## Calculated volume per atom and density of crystals that contain zinc

For 14 crystals that contain zinc, the table reports the volume per atom and density as calculated with r2SCAN in the unnamed code. Unlike the other columns, the mean atomic mass follows directly from the formula, not from the calculations.

| crystal | structure | volume per atom (Å³) | density (g/cm³) | mean atomic mass (u) |
|---|---|---|---|---|
| Zn2CdTe3 | P6_3mc | 30.7 | 5.64 | 104.33 |
| ZnHg2Te3 | I2_12_12_1 | 29.7 | 7.93 | 141.56 |
| Zn4Te3Se | Pm | 27.1 | 5.55 | 90.41 |
| Cu2ZnSnSe4 | I-4 | 23.1 | 5.63 | 78.38 |
| Zn2Sn | antifluorite | 21.4 | 6.46 | 83.16 |
| Zn2PbSe2S | P-3m1 | 21.0 | 6.95 | 87.99 |
| ZnCuAgSiS4 | I-4 | 19.3 | 4.23 | 49.14 |
| NbZn2 | cubic Laves | 14.7 | 8.41 | 74.56 |
| Zn5CdO6 | R32 | 12.0 | 6.18 | 44.61 |
| ZnCuO2 | R3m | 11.5 | 5.83 | 40.23 |
| MgZn2N2 | P-3m1 | 10.9 | 5.60 | 36.62 |
| Mg4Zn2CdO7 | C2/m | 10.0 | 5.34 | 32.31 |
| Zn2SiO4 | spinel | 9.6 | 5.48 | 31.83 |
| Mg7ZnO8 | Cmmm | 9.3 | 4.04 | 22.72 |

The table places Zn2CdTe3 at the top in volume per atom with 30.7 Å³ and Mg7ZnO8 at the bottom with 9.3 Å³. In most pairs of crystals, the one with the higher mean atomic mass also has the larger volume per atom. One exception involves Zn2PbSe2S and Cu2ZnSnSe4. The mean atomic mass of Zn2PbSe2S (87.99 u) exceeds that of Cu2ZnSnSe4 (78.38 u), while its volume per atom (21.0 Å³) is smaller than that of Cu2ZnSnSe4 (23.1 Å³). Averaged over the 3 crystals that contain tellurium, the volume per atom is 29.2 Å³. The remaining crystals average 14.8 Å³.